## Films that contain oxygen, calculated electron affinity, ionisation energy and band gap

The table below lists the electron affinity, ionisation energy and band gap of 8 films that contain oxygen, as calculated with TM in VASP 6.6.1. All calculations were performed on structures previously relaxed with HSE06.

| crystal | crystal structure | film | electron affinity (eV) | ionisation energy (eV) | band gap (eV) |
|---|---|---|---|---|---|
| Ga2O3(010) | Pbcn | 10.0 Å | 5.50 | 6.7 | 1.2 |
| GaBiTeO6(11-20) | P312 | 10.4 Å | 4.57 | 7.0 | 2.4 |
| ZnSiO3(11-20) | R-3 | 9.5 Å | 4.08 | 7.1 | 3.0 |
| ScZrTaO6(100) | P4_2nm | 7.2 Å | 4.06 | 7.5 | 3.5 |
| NbGaO4(001) | P2/c | 7.4 Å | 3.92 | 6.7 | 2.8 |
| CaSnO3(10-11) | R-3 | 13.6 Å | 3.16 | 5.0 | 1.9 |
| HfO2(110) | P2_1/c | 10.8 Å | 3.09 | 5.9 | 2.8 |
| SrTa2O6(10-11) | P-31m | 10.4 Å | 2.75 | 7.1 | 4.3 |

The smallest band gap is obtained for Ga2O3(010), with 1.2 eV, and the largest for SrTa2O6(10-11), with 4.3 eV. For most entries, a higher ionisation energy is accompanied by a larger band gap. An exception is found in Ga2O3(010) and HfO2(110): Ga2O3(010) has the higher ionisation energy of the two (6.7 eV against 5.9 eV), yet its band gap is smaller than that of HfO2(110) (1.2 eV against 2.8 eV).